**Change in volume per atom and distance to the site's neighbours across a set of point defects in crystals that contain aluminium**

What follows is a table of 11 point defects in crystals that contain aluminium together with their change in volume per atom and distance to the site's neighbours. The values are not measured but calculated, using PET-OMat-S as implemented in UPET 0.3.1.

| crystal | crystal structure | defect | change in volume (%) | mean distance to neighbours (Å) |
|---|---|---|---|---|
| Ti3Ta3Al2C4 | P-3m1 | 16.7% Ga | -0.1 | 2.990 |
| GaAlSb2 | R3m | Ti-doped, cell of 28 atoms | 0.6 | 2.711 |
| GaAlAs2 | R3m | Hg-doped, cell of 28 atoms | 1.5 | 2.634 |
| AlFeCo2 | Heusler | Cd-doped, cell of 32 atoms | 1.7 | 2.561 |
| AlGa5SbAs5 | P3m1 | 5% Ge | 0.0 | 2.450 |
| TiNbAlC | P-3m1 | Sc-doped, cell of 32 atoms | 0.8 | 2.236 |
| Sc2AlN3 | Cmcm | Ga-doped, cell of 24 atoms | 1.1 | 2.225 |
| AlN | wurtzite | Cd-doped, cell of 36 atoms | 3.2 | 2.200 |
| Sc5Al3N8 | P-6m2 | 12.5% C | 1.8 | 2.147 |
| ScAl5N6 | R32 | 8.33% C | 1.2 | 2.038 |
| RbKAl2F8 | Cmmm | Ga-doped, cell of 24 atoms | 2.1 | 1.914 |

The distances to the site's neighbours range from 1.914 Å for Ga-doped RbKAl2F8 up to 2.990 Å for Ti3Ta3Al2C4 with 16.7% Ga. The distance to the site's neighbours broadly moves against the change in volume per atom, so that crystals whose change in volume per atom is larger tend to have a distance to the site's neighbours that is smaller.

A departure from this tendency is seen for Hg-doped GaAlAs2 and Sc-doped TiNbAlC. Of the two, Hg-doped GaAlAs2 has the larger change in volume per atom, 1.5 % compared with 0.8 %, whereas its distance to the site's neighbours, 2.634 Å, is larger than the 2.236 Å of Sc-doped TiNbAlC. The 4 crystals that contain nitrogen have a mean distance to the site's neighbours of 2.152 Å, whereas the others average 2.499 Å.